The table below lists the band gap and maximum zone-centre phonon frequency without LO shift of 10 crystals that contain oxygen, which I calculated with r2SCAN in the unnamed plane-wave code.

```
crystal	structure	band gap (eV)	max. phonon at Γ, no LO shift (cm⁻¹)
BSbO4	I4_1/amd	2.399	975.07
Na2O	Pn-3m	1.070	441.36
Sr2Ca2Bi2O	Imm2	1.185	330.84
Ca2ZrHfO6	P4/mmm	4.036	836.28
HfTiO4	P4/mmm	1.710	716.07
ScAlIn2O4	P-3m1	0.000	644.34
AlWO4	C2/m	1.405	895.01
ZrHfO4	P2/c	4.716	797.63
TaFePb2O6	I4/m	1.319	809.53
ZrO	rock salt	0.000	395.64
```

As a rough rule, the larger the band gap, the higher the maximum zone-centre phonon frequency without LO shift, with some exceptions. Compare ZrHfO4 and AlWO4. The band gap is 4.716 eV for ZrHfO4 and 1.405 eV for AlWO4, the maximum zone-centre phonon frequency without LO shift 797.63 cm⁻¹ and 895.01 cm⁻¹. Here the crystal with the larger band gap has the lower maximum zone-centre phonon frequency without LO shift, contrary to the trend. The 3 crystals that contain hafnium have a mean band gap of 3.487 eV, the others one of 1.054 eV.